Computed formation energy, band gap and lattice parameter a of crystals of space group Imma

The table holds calculated formation energy, band gap and lattice parameter a. It covers 9 crystals of space group Imma. The method is LDA, and the program is the unnamed code.

```
crystal    formation energy (eV/atom)  band gap (eV)  a (Å)
MnNiS2                          -0.41           0.00  6.646
CoNi3Si8                        -0.54           0.00  5.307
RbVFeO6                         -1.83           0.00  6.682
RbVMnO6                         -1.99           0.00  6.719
BaPbO3                          -2.03           0.30  5.955
RbVCrO6                         -2.18           0.72  6.788
BaTi2SnO7                       -2.87           1.14  6.838
BaHfTi2O7                       -3.39           2.57  6.814
BaZrTi2O7                       -3.39           2.46  6.851
```

The 3 crystals that contain titanium have a mean formation energy of -3.22 eV/atom. The others have a mean of -1.50 eV/atom. Crystals with a larger band gap mostly have a lower formation energy. Whether all of these crystals can be made is not shown by these calculations. Some have never been made.